Electron affinity, band gap and ionisation energy of films with (001) faces

This table gives calculated values of the electron affinity, band gap and ionisation energy for 12 films with (001) faces, obtained with HSE06@PBE in GPAW. Before these calculations, the structures had been relaxed with a different method, PBEsol.

```
crystal      crystal structure    film  electron affinity (eV)  band gap (eV)  ionisation energy (eV)
GeSnO4(001)             P2_1/c   7.4 Å                    6.36           2.30                   8.658
ZrO2(001)               P2_1/c   7.8 Å                    2.55           5.82                   8.368
TaAlO4(001)               P2/c   7.3 Å                    3.01           4.86                   7.869
CdSnO3(001)               C2/m  14.1 Å                    5.91           2.27                   8.188
ZnO(001)             rock salt   4.3 Å                    4.03           2.53                   6.566
CsSbO2(001)               C2/c   4.7 Å                    1.65           3.60                   5.245
SnO2(001)                 Pa-3  10.2 Å                    6.58           2.03                   8.608
HfGeO4(001)             I4_1/a  10.4 Å                    3.24           5.63                   8.878
In2O3(001)                C2/c   5.3 Å                    5.04           3.05                   8.085
HfO2(001)               P2_1/c   5.2 Å                    2.22           6.16                   8.385
PbSe(001)            rock salt  15.3 Å                    3.67           0.96                   4.635
NaF(001)             rock salt   6.9 Å                    0.94           7.68                   8.613
```

NaF(001) has the largest band gap in the table (7.68 eV). The smallest band gap is found for PbSe(001) (0.96 eV). As a rule, a larger band gap goes with a smaller electron affinity, though not in every case. Compare GeSnO4(001) (band gap 2.30 eV, electron affinity 6.36 eV) with PbSe(001) (band gap 0.96 eV, electron affinity 3.67 eV). The band gap is larger for GeSnO4(001), but the electron affinity is larger, contrary to the tendency.